**Minimum direct gap and effective electron mass across a set of crystals that contain germanium**

The table covers 16 crystals that contain germanium. For each one it lists the minimum direct gap and effective electron mass, as calculated in CP2K with PBE+D3. Keep in mind that the structures were not relaxed with the same method: the relaxation was done with PBEsol.

```json
[
  {"crystal": "Li2GeO3 (Cmc2_1)", "minimum direct gap (eV)": 3.87, "electron mass (mₑ)": 0.53},
  {"crystal": "Si3Ge3N8 (Pm)", "minimum direct gap (eV)": 3.60, "electron mass (mₑ)": 0.43},
  {"crystal": "Si3Ge3N8 (P-6)", "minimum direct gap (eV)": 3.45, "electron mass (mₑ)": 0.41},
  {"crystal": "Na2GeO3 (Cmc2_1)", "minimum direct gap (eV)": 3.43, "electron mass (mₑ)": 0.43},
  {"crystal": "Si3Ge3N8 (R3)", "minimum direct gap (eV)": 3.19, "electron mass (mₑ)": 0.36},
  {"crystal": "Zn2SiGeN4 (Pc)", "minimum direct gap (eV)": 2.87, "electron mass (mₑ)": 0.26},
  {"crystal": "Si4GeC5 (P3m1)", "minimum direct gap (eV)": 2.81, "electron mass (mₑ)": 0.34},
  {"crystal": "Ge2SiN4 (Cc)", "minimum direct gap (eV)": 2.60, "electron mass (mₑ)": 0.30},
  {"crystal": "Zn4Si2GeSnN8 (P1)", "minimum direct gap (eV)": 2.06, "electron mass (mₑ)": 0.24},
  {"crystal": "In2Ge2O7 (C2/m)", "minimum direct gap (eV)": 1.99, "electron mass (mₑ)": 0.24},
  {"crystal": "SiGe5N8 (F-43m)", "minimum direct gap (eV)": 1.98, "electron mass (mₑ)": 0.36},
  {"crystal": "GeC (R-3m)", "minimum direct gap (eV)": 1.86, "electron mass (mₑ)": 0.30},
  {"crystal": "GeTeO4 (Cmmm)", "minimum direct gap (eV)": 1.65, "electron mass (mₑ)": 0.86},
  {"crystal": "SiGe2SnO8 (Pm)", "minimum direct gap (eV)": 1.61, "electron mass (mₑ)": 0.24},
  {"crystal": "SiGe3O8 (R-3)", "minimum direct gap (eV)": 1.48, "electron mass (mₑ)": 0.20},
  {"crystal": "Cd4Si2GeSnN8 (P1)", "minimum direct gap (eV)": 1.26, "electron mass (mₑ)": 0.19}
]
```

As a rule, the crystals with a larger minimum direct gap also have a larger effective electron mass, though the rule is not strict. The tendency does not hold everywhere. Take Zn2SiGeN4 and GeTeO4: Zn2SiGeN4 has the larger minimum direct gap, 2.87 eV against 1.65 eV, but its effective electron mass of 0.26 mₑ is smaller than the 0.86 mₑ of GeTeO4. It helps to group the crystals. Those that contain tin, 3 in all, have a mean minimum direct gap of 1.64 eV, while the others come to 2.68 eV. The minimum direct gap runs from 1.26 eV for Cd4Si2GeSnN8 up to 3.87 eV for Li2GeO3. Not every crystal in this list is necessarily one that can be made. Calculations like these do not decide that, and some of the crystals exist only on paper.